### Computed mean nearest-neighbour distance, surface energy, density of states near the Fermi level and work function for films that contain silicon

Below are the mean nearest-neighbour distance, surface energy, density of states near the Fermi level and work function of 12 films that contain silicon, obtained from LDA calculations in VASP 6.6.1.

| crystal | crystal structure | film | mean nearest-neighbour distance (Å) | surface energy (J/m²) | DOS within 0.2 eV of the Fermi level (states/eV per atom) | work function (eV) |
|---|---|---|---|---|---|---|
| Hf2Si(101) | I4/mcm | 8.0 Å | 2.671 | 2.488 | 0.73 | 3.74 |
| MgAl2InSi2(100) | Pmn2_1 | 6.0 Å | 2.609 | 0.836 | 0.25 | 4.28 |
| TiSi(010) | Cmmm | 10.2 Å | 2.601 | 1.492 | 0.73 | 3.94 |
| WSi2(110) | I4/mmm | 9.0 Å | 2.514 | 2.583 | 0.48 | 4.58 |
| HfTiSi2(010) | P2_1/m | 5.5 Å | 2.462 | 2.217 | 0.53 | 4.21 |
| ZrVSi2(100) | Pmn2_1 | 7.3 Å | 2.444 | 2.159 | 0.87 | 4.18 |
| Ru5Si3(100) | Pbam | 7.8 Å | 2.393 | 2.892 | 0.86 | 4.74 |
| Co2PdSi6(10-11) | P-3m1 | 9.3 Å | 2.281 | 1.429 | 0.41 | 5.25 |
| CoSi2(111) | fluorite | 18.3 Å | 2.280 | 1.805 | 0.47 | 5.28 |
| Ni2SiGe(001) | P2_1 | 9.1 Å | 2.272 | 1.038 | 0.30 | 4.80 |
| CoNiSi4(001) | C2/m | 12.8 Å | 2.268 | 2.124 | 0.36 | 5.24 |
| NiSi(100) | Pnma | 10.1 Å | 2.247 | 2.564 | 0.42 | 5.02 |

No crystal in the table exceeds Hf2Si(101) in mean nearest-neighbour distance, at 2.671 Å, and none falls below NiSi(100), at 2.247 Å. Ordered by mean nearest-neighbour distance, the crystals fall roughly into the reverse order of work function. The trend does not hold for CoSi2(111) relative to NiSi(100). The mean nearest-neighbour distance is larger for CoSi2(111) (2.280 Å) than for NiSi(100) (2.247 Å), while the work function is larger for CoSi2(111) (5.28 eV) than for NiSi(100) (5.02 eV).